The table below lists the mean nearest-neighbour distance and band gap of 19 films with (11-20) faces that contain chlorine, all of which I calculated with PBEsol in GPAW.

```
crystal,crystal structure,film,mean nearest-neighbour distance (Å),band gap (eV)
Cu2AsCl(11-20),P3m1,5.0 Å,2.30,0.257
Ba2PCl(11-20),R-3m,6.9 Å,3.08,0.533
GeSnPCl(11-20),R3m,3.9 Å,2.53,0.624
Cd4BiPCl2(11-20),–,"9 Å, Bi at the surface",2.55,0.664
Cd4SbPCl2(11-20),–,"9 Å, Sb at the surface",2.54,0.738
Cd4AsPCl2(11-20),–,"9 Å, As at the surface",2.51,0.833
Cd2AsCl(11-20),R3m,8.8 Å,2.54,0.850
LiInAsCl(11-20),R3m,6.3 Å,2.46,1.040
ZnCdNCl(11-20),R3m,6.9 Å,2.07,1.139
Li4PCl(11-20),R-3m,6.3 Å,2.40,1.196
CuCl(11-20),wurtzite,7.4 Å,2.23,1.356
CuAgBrCl(11-20),P3m1,6.0 Å,2.37,1.516
Cd2PCl(11-20),R3m,4.3 Å,2.45,1.995
CsBiClF5(11-20),–,"8 Å, Cl at the surface",2.20,2.450
NaAgBrCl(11-20),R3m,4.1 Å,2.62,2.690
Tl2BrCl(11-20),R-3m,9.1 Å,2.99,2.807
LiAgCl2(11-20),R3m,4.0 Å,2.37,3.336
Cs2BrCl(11-20),R-3m,7.5 Å,3.43,3.774
RbKCl2(11-20),R-3m,11.3 Å,3.09,4.331
```

The mean nearest-neighbour distance ranges from 2.07 Å for ZnCdNCl(11-20) to 3.43 Å for Cs2BrCl(11-20). The band gap does not follow the mean nearest-neighbour distance in any clear way here. With mean nearest-neighbour distances of 3.08 Å and 3.09 Å, Ba2PCl(11-20) and RbKCl2(11-20) are almost alike in this respect. Their band gaps, 0.533 eV and 4.331 eV, are not.